**Mean nearest-neighbour distance and density of crystals that contain cobalt**

This table holds mean nearest-neighbour distance and density for 14 crystals that contain cobalt. The calculations used r2SCAN as implemented in the unnamed plane-wave code. Unlike the other columns, the mean atomic mass follows directly from the formula.

```
crystal     structure  mean nearest-neighbour distance (Å)  density (g/cm³)  mean atomic mass (u)
Na2GaCoO4        C2/m                                2.046             5.09                 29.83
CoGe2          rutile                                2.281             6.84                 68.06
CaCo2Si2       I4/mmm                                2.406             4.82                 42.82
NbCo3Ru3Mo         Pm                                2.561            10.76                 83.61
NbMnAlCo        F-43m                                2.559             7.53                 58.44
Cs3CoF6         Fm-3m                                2.294             4.54                 57.17
Al4Co3Ru        Im-3m                                2.487             6.77                 48.22
HfCo4Ge6        I-42m                                2.341             8.77                 77.27
CoSi2          I4/mmm                                2.310             5.44                 38.37
CaCo2O4          Cmcm                                1.959             5.58                 31.71
In2Co          P4/mmm                                2.657             8.33                 96.19
TiVCo2Si2      Pmn2_1                                2.342             6.16                 45.47
CoTe2       CdI2 type                                2.542             7.51                104.71
CoSnO3            R-3                                2.039             6.61                 45.13
```

A higher density tends to go with a higher mean atomic mass. Not all crystals follow this. CaCo2O4 has a higher density than Cs3CoF6, 5.58 g/cm³ against 4.54 g/cm³. Its mean atomic mass, 31.71 u, is still lower than the 57.17 u of Cs3CoF6. Cs3CoF6 is less dense than CaCo2O4 even with heavier atoms. Each atom takes up 20.9 Å³, against 9.4 Å³ in CaCo2O4. Density is the mean atomic mass over the volume per atom, so the extra room decides it.